Crystals that contain niobium, calculated density, formation energy and mean nearest-neighbour distance

This entry records density, formation energy and mean nearest-neighbour distance for 15 crystals that contain niobium. None of the values are measured: each comes from a PBE calculation in GPAW.

```
crystal       structure  density (g/cm³)  formation energy (eV/atom)  mean nearest-neighbour distance (Å)
NbMn               R-3m            8.230                       0.281                                2.592
Ta2NbVSi2          P3m1            9.188                       0.021                                2.528
NbRu2       cubic Laves           10.487                      -0.036                                2.693
Nb3Co12W         P4/mmm           10.197                      -0.154                                2.541
Nb3Al             Pm-3n            7.244                      -0.190                                2.674
NbAl10W            P312            4.752                      -0.190                                2.774
TiNbSiGe           Pmmn            6.284                      -0.418                                2.584
ZrTiNb2Si4         Pmmm            5.620                      -0.448                                2.614
Nb4Pt3P8          P-4m2            8.540                      -0.480                                2.531
TaNbS5             I4mm            2.986                      -0.540                                2.332
Nb2S5            I4/mmm            2.377                      -0.540                                2.334
Nb3AlC2        P6_3/mmc            6.773                      -0.641                                2.305
HfNb2C3            C2/m            9.511                      -0.763                                2.255
Nb5N6          P6_3/mcm            7.449                      -1.136                                2.152
TiNb3O8            C2/m            5.400                      -2.657                                2.027
```

Of the crystals listed, NbMn has the highest formation energy, at 0.281 eV/atom, whilst TiNb3O8 has the lowest, at -2.657 eV/atom. Taken across the table, the crystals with the higher formation energy mostly show the larger mean nearest-neighbour distance too. It does not hold for Ta2NbVSi2 against ZrTiNb2Si4: formation energy 0.021 eV/atom against -0.448 eV/atom, but mean nearest-neighbour distance 2.528 Å against 2.614 Å, so the mean nearest-neighbour distance of Ta2NbVSi2 is smaller.